The band gaps of 7 crystals that contain zirconium were computed with LDA+U in VASP. The table collects the results. We took the structures from earlier relaxations with r2SCAN. The mean atomic mass is not a calculated result. It follows from the formula.

```
crystal     structure  mean atomic mass (u)  band gap (eV)
CaZrNi2Sb2        R3m                  82.0           0.00
SrCaZr2O6        Imm2                  40.6           3.63
ZrHfSn2O8        P422                  52.9           2.90
Zr2HfSiO8        C2/m                  43.1           2.40
ZrHfO4           R-3m                  55.6           3.34
ZrWO5            I4mm                  50.7           1.28
ZrHfTi2O8        P422                  41.1           3.42
```

The band gap tends to be smaller in crystals whose mean atomic mass is higher. The tendency does not hold for ZrHfO4 and Zr2HfSiO8. Although the mean atomic mass of ZrHfO4 is higher (55.6 u against 43.1 u), its band gap is larger (3.34 eV against 2.40 eV).

The band gap ranges from 0.00 eV for CaZrNi2Sb2 to 3.63 eV for SrCaZr2O6. Crystals that contain hafnium (4 of them) have a mean band gap of 3.01 eV, compared with 1.64 eV for the others.